All of the numbers in the following table come from calculations with PBEsol+D3(BJ), run in GPAW. They give the work function and density of states near the Fermi level of 9 films that contain copper. Before these calculations, the crystal structures had already been relaxed with a different method, PBE.

| crystal | crystal structure | film | work function (eV) | DOS within 0.2 eV of the Fermi level (states/eV per atom) |
|---|---|---|---|---|
| CuAgS2(010) | P2_1/c | 4.7 Å | 6.0 | 0.987 |
| CuO(101) | P4_2/mmc | 7.7 Å | 5.1 | 0.712 |
| AlCu3(100) | Pmmn | 6.4 Å | 4.9 | 0.419 |
| Cu2As(001) | P4/nmm | 17.8 Å | 4.8 | 0.412 |
| ZnCu(110) | CsCl type | 18.8 Å | 4.7 | 0.272 |
| CuAu(11-20) | WC type | 8.6 Å | 4.6 | 0.339 |
| Cu2AgSn(100) | Ama2 | 8.9 Å | 4.6 | 0.276 |
| Al3Cu2(10-10) | P-3m1 | 10.8 Å | 4.5 | 0.387 |
| Li2Zn3Cu(111) | – | 11 Å, Cu at the surface | 4.4 | 0.381 |

The work function and the density of states near the Fermi level generally go up together here: where the work function is larger, the density of states near the Fermi level is usually higher too. Not every pair follows the trend, however. ZnCu(110) has a larger work function than Al3Cu2(10-10), with 4.7 eV compared with 4.5 eV, but its density of states near the Fermi level of 0.272 states/eV per atom is lower than the 0.387 states/eV per atom of Al3Cu2(10-10). Reading down the column, we find that the work function is largest for CuAgS2(010), at 6.0 eV, and smallest for Li2Zn3Cu(111), at 4.4 eV.